## Computed lattice parameter a and Fermi velocity for a set of crystals with the antifluorite structure

Here we look at 11 crystals with the antifluorite structure. Their lattice parameter a and Fermi velocity, as listed below, are results of calculations with MS2, performed in GPAW. We should point out that the mean atomic mass is simply obtained from the formula and was not calculated.

| crystal | a (Å) | mean atomic mass (u) | mean Fermi velocity (×10⁵ m/s) |
|---|---|---|---|
| Ga2Au | 6.0754 | 112 | 11.49 |
| Rh2Sb | 5.9763 | 109 | 7.54 |
| Cu2C | 4.9306 | 46 | 6.81 |
| Al2Pt | 5.9064 | 83 | 10.10 |
| In2Cu | 6.2318 | 98 | 12.78 |
| Al2Cu | 5.7374 | 39 | 11.62 |
| Al2Au | 6.0150 | 84 | 11.18 |
| Rh2As | 5.6862 | 94 | 8.30 |
| Rh2P | 5.5140 | 79 | 9.02 |
| Sn2C | 6.2511 | 83 | 7.45 |
| In2Au | 6.5004 | 142 | 12.03 |

The lattice parameter a ranges from 4.9306 Å for Cu2C to 6.5004 Å for In2Au. In most cases, a crystal whose lattice parameter a is larger also has a mean atomic mass that is higher. Not every crystal fits this picture. For Sn2C the lattice parameter a is 6.2511 Å, which is larger than the 5.9763 Å of Rh2Sb, but for Rh2Sb the mean atomic mass is 109 u, and that of Sn2C, 83 u, is lower. A similar lattice parameter a does not imply a similar mean atomic mass, as Al2Cu (5.7374 Å, 39 u) and Rh2As (5.6862 Å, 94 u) show.